### Calculated ionisation energy, surface energy and mean nearest-neighbour distance for films that contain boron

The values in this table are ionisation energy, surface energy and mean nearest-neighbour distance for 7 films that contain boron, calculated in VASP at the PBE level.

```
crystal        crystal structure    film  ionisation energy (eV)  surface energy (J/m²)  mean nearest-neighbour distance (Å)
GaBSb2(11-20)                R3m   6.1 Å                   4.027                   0.35                                 2.26
BSb(110)             zinc blende   7.5 Å                   4.739                   1.19                                 2.24
AlB2P3(11-20)               P3m1   6.8 Å                   5.379                   0.86                                 2.00
BP(11-20)               wurtzite   8.0 Å                   5.650                   1.61                                 1.91
LaBO3(010)                P2_1/m  10.3 Å                   6.384                   0.96                                 1.58
AlBN2(010)                    Cm   6.8 Å                   4.595                   1.40                                 1.57
BN(10-10)               wurtzite   8.8 Å                   6.335                   1.94                                 1.50
```

In most cases, a crystal whose surface energy is higher has a mean nearest-neighbour distance that is smaller. The trend does not hold everywhere. BSb(110) has a higher surface energy than AlB2P3(11-20) (1.19 J/m² vs. 0.86 J/m²), and still its mean nearest-neighbour distance (2.24 Å) is larger than that of AlB2P3(11-20) (2.00 Å). The highest surface energy in the table belongs to BN(10-10) (1.94 J/m²), and the lowest to GaBSb2(11-20) (0.35 J/m²).